# Computed band gaps for a set of crystals that contain oxygen

Values of band gaps are given for 11 crystals that contain oxygen. They were obtained from LDA calculations run in SIESTA 5.4.2. Crystal structures were relaxed beforehand with PBEsol. Mean atomic mass: computed from the formula, independent of the calculations.

```
crystal    structure  band gap (eV)  mean atomic mass (u)
TaNbO4       P-42_1m           0.00                 56.31
LiNbO3           R3c           3.38                 29.57
Y2AlGaO6          R3           4.90                 37.05
SiGeSn2O8       Cmmm           1.16                 38.84
LiFePO4         Pnma           0.00                 22.54
Na2CrO4         Cmcm           2.77                 23.14
HfTiO4          Pmmm           1.81                 48.39
Sr2HfO4       I4/mmm           3.52                 59.68
ZrHfPb2O6       P4mm           2.13                 78.01
CaTiMoO6        P312           2.60                 31.10
SrCoPO2       P4/mmm           0.00                 41.91
```

No clear relation between mean atomic mass and band gap appears in this table.

Compared with measurement, band gaps from LDA are usually too small.